Product of resistivity and mean free path and elastic constant C12 across crystals of space group P4/nmm

The table lists 11 crystals of space group P4/nmm with their product of resistivity and mean free path and elastic constant C12. All values come from PBEsol calculations run in the unnamed code.

```json
[
  {"crystal": "NbWC", "resistivity × mean free path (×10⁻¹⁶ Ω m²)": 8.3, "C12 (GPa)": 197.6},
  {"crystal": "V2Pd", "resistivity × mean free path (×10⁻¹⁶ Ω m²)": 9.1, "C12 (GPa)": 162.4},
  {"crystal": "TiCuW", "resistivity × mean free path (×10⁻¹⁶ Ω m²)": 11.2, "C12 (GPa)": 151.1},
  {"crystal": "ZrTiSi", "resistivity × mean free path (×10⁻¹⁶ Ω m²)": 12.0, "C12 (GPa)": 137.0},
  {"crystal": "ScTiSi", "resistivity × mean free path (×10⁻¹⁶ Ω m²)": 17.0, "C12 (GPa)": 107.1},
  {"crystal": "TiS", "resistivity × mean free path (×10⁻¹⁶ Ω m²)": 8.3, "C12 (GPa)": 103.0},
  {"crystal": "TaSiSb", "resistivity × mean free path (×10⁻¹⁶ Ω m²)": 36.4, "C12 (GPa)": 99.8},
  {"crystal": "TiRuGe", "resistivity × mean free path (×10⁻¹⁶ Ω m²)": 20.5, "C12 (GPa)": 95.7},
  {"crystal": "YTiSn", "resistivity × mean free path (×10⁻¹⁶ Ω m²)": 20.2, "C12 (GPa)": 84.7},
  {"crystal": "LaGaRu", "resistivity × mean free path (×10⁻¹⁶ Ω m²)": 27.7, "C12 (GPa)": 67.6},
  {"crystal": "LiAlSi", "resistivity × mean free path (×10⁻¹⁶ Ω m²)": 44.0, "C12 (GPa)": 44.6}
]
```

4 of the crystals contain silicon. Their average product of resistivity and mean free path comes to 27.4 ×10⁻¹⁶ Ω m². The other crystals average 15.0 ×10⁻¹⁶ Ω m². The product of resistivity and mean free path and the elastic constant C12 tend to go opposite ways. A larger product of resistivity and mean free path usually comes with a lower elastic constant C12. There can be exceptions. Compare TiCuW with TiS. The product of resistivity and mean free path is 11.2 ×10⁻¹⁶ Ω m² for TiCuW and 8.3 ×10⁻¹⁶ Ω m² for TiS. The elastic constant C12 is 151.1 GPa for TiCuW and 103.0 GPa for TiS. So here the trend breaks, since the elastic constant C12 of TiCuW is higher.